Calculations with PBE in the unnamed code give the density and volume per atom of 7 crystals of two elements. The table collects the results. The column for mean atomic mass is taken from the formula alone, not from the calculations.

```
crystal	mean atomic mass (u)	density (g/cm³)	volume per atom (Å³)
SiC5 (R32)	15	1.8	13.92
MoS2 (rutile)	53	4.8	18.59
ZrSi2 (Fddd)	49	4.9	16.65
PbF2 (R3m)	82	7.5	18.01
Li2Au (cubic Laves)	70	8.1	14.46
BiN (Pmm2)	111	8.1	22.78
Hf5C3 (P-6m2)	116	9.5	20.27
```

A trend is visible. Crystals with a larger volume per atom mostly show a higher mean atomic mass. MoS2 is an exception. Its volume per atom is larger than that of PbF2 (18.59 Å³ against 18.01 Å³). Yet its mean atomic mass, 53 u, is lower than that of PbF2, 82 u.